# Calculated formation energies of crystals of space group P-3m1

We calculated the formation energies of 8 crystals of space group P-3m1 with PBE+D3(BJ), using VASP, and collect the results in the table below. Unlike the other columns, the mean atomic mass does not result from the calculations and is obtained from the formula alone.

\begin{tabular}{lrr}
\hline
crystal & formation energy (eV/atom) & mean atomic mass (u) \\
\hline
TiPt2Se6 & -0.61 & 101.32 \\
ZnAl2GeO6 & -2.17 & 28.80 \\
ZrPt2Se6 & -0.70 & 106.13 \\
Mo2TeSe2S & -0.62 & 84.92 \\
HfPt2Se6 & -0.69 & 115.83 \\
In2CdGeO4 & -0.91 & 59.83 \\
HfIn2CdO4 & -1.65 & 73.07 \\
HfPtSe2S2 & -0.89 & 99.27 \\
\hline
\end{tabular}

The formation energy and the mean atomic mass are positively correlated: where the formation energy is higher, the mean atomic mass is usually higher too. This trend is not without exceptions. TiPt2Se6 has a higher formation energy than HfPt2Se6 (-0.61 eV/atom against -0.69 eV/atom), yet its mean atomic mass is lower (101.32 u against 115.83 u).

Values of the formation energy span the interval between -2.17 eV/atom, found for ZnAl2GeO6, and -0.61 eV/atom, found for TiPt2Se6. The 5 crystals that contain selenium have a mean formation energy of -0.70 eV/atom, compared with -1.58 eV/atom for the remaining crystals.